# Shear modulus and minimum optical phonon frequency of crystals of four elements

The 11 crystals of four elements in the table come with their shear modulus and minimum optical phonon frequency. These are PET-OMat-S results from UPET 0.3.1. The column for mean atomic mass comes from the formula alone.

<table>
<tr><th>crystal</th><th>mean atomic mass (u)</th><th>shear modulus (GPa)</th><th>min. optical phonon at Γ (cm⁻¹)</th></tr>
<tr><td>Zr2HfCN2 (C2/m)</td><td>66.8</td><td>148</td><td>101</td></tr>
<tr><td>Zr2VIr3Si3 (Amm2)</td><td>99.4</td><td>94</td><td>57</td></tr>
<tr><td>InBAsP (R3m)</td><td>57.9</td><td>42</td><td>77</td></tr>
<tr><td>PtIrSiGe (P2_1/m)</td><td>122.0</td><td>80</td><td>66</td></tr>
<tr><td>PtIrSiGe (Pmn2_1)</td><td>122.0</td><td>82</td><td>61</td></tr>
<tr><td>Si3Ge2SnN8 (C2)</td><td>32.9</td><td>105</td><td>139</td></tr>
<tr><td>Ni3Pt3SiGe2 (Pm)</td><td>103.9</td><td>40</td><td>67</td></tr>
<tr><td>LiY3Cd2Pd2 (R-3m)</td><td>88.9</td><td>9</td><td>49</td></tr>
<tr><td>AlIn2SbP2 (Imm2)</td><td>73.4</td><td>29</td><td>54</td></tr>
<tr><td>Zn4AuPd2Pt (Pmmm)</td><td>108.3</td><td>47</td><td>71</td></tr>
<tr><td>Cu6TeSCl2 (C2)</td><td>61.2</td><td>15</td><td>18</td></tr>
</table>

- The highest shear modulus in the table belongs to Zr2HfCN2, at 148 GPa. The lowest belongs to LiY3Cd2Pd2, at 9 GPa.
- A higher shear modulus mostly goes with a higher minimum optical phonon frequency here.
- The tendency does not hold for Zr2VIr3Si3 compared with InBAsP. Zr2VIr3Si3 has the higher shear modulus, 94 GPa against 42 GPa. Its minimum optical phonon frequency of 57 cm⁻¹ is still lower than the 77 cm⁻¹ of InBAsP.
- Another exception is PtIrSiGe (Pmn2_1) compared with Ni3Pt3SiGe2. The higher shear modulus belongs to PtIrSiGe (Pmn2_1), with 82 GPa versus 40 GPa for Ni3Pt3SiGe2. The minimum optical phonon frequency of PtIrSiGe (Pmn2_1) is still lower, at 61 cm⁻¹ versus 67 cm⁻¹ for Ni3Pt3SiGe2.